We calculated the Fermi velocity, density and lattice parameter a of 7 crystals of space group P3m1 that contain rhodium. The method was PBE, and the program was VASP 6.6.1. The results fill the table below.

```
crystal   mean Fermi velocity (×10⁵ m/s)  density (g/cm³)  a (Å)
AlRh                                 4.6             7.34   2.84
AlCuRh                               5.4             7.78   2.79
AlNiRh                               4.4             7.95   2.75
FeNi2Rh                              2.1             9.41   2.61
NiRhBiAs                             5.0            10.16   3.91
NiRhRu2                              3.2            11.39   2.70
AgRh2Ru                              2.8            11.58   2.75
```

In most cases, the crystal with the larger lattice parameter a also has the higher Fermi velocity. AlRh and AlCuRh go against the trend. The lattice parameter a is 2.84 Å for AlRh and 2.79 Å for AlCuRh. But the Fermi velocity is 4.6 ×10⁵ m/s for AlRh and 5.4 ×10⁵ m/s for AlCuRh, so it is lower for AlRh. Compare AlCuRh and AgRh2Ru. Their lattice parameter a barely differs: 2.79 Å against 2.75 Å. Their Fermi velocity does: 5.4 ×10⁵ m/s against 2.8 ×10⁵ m/s.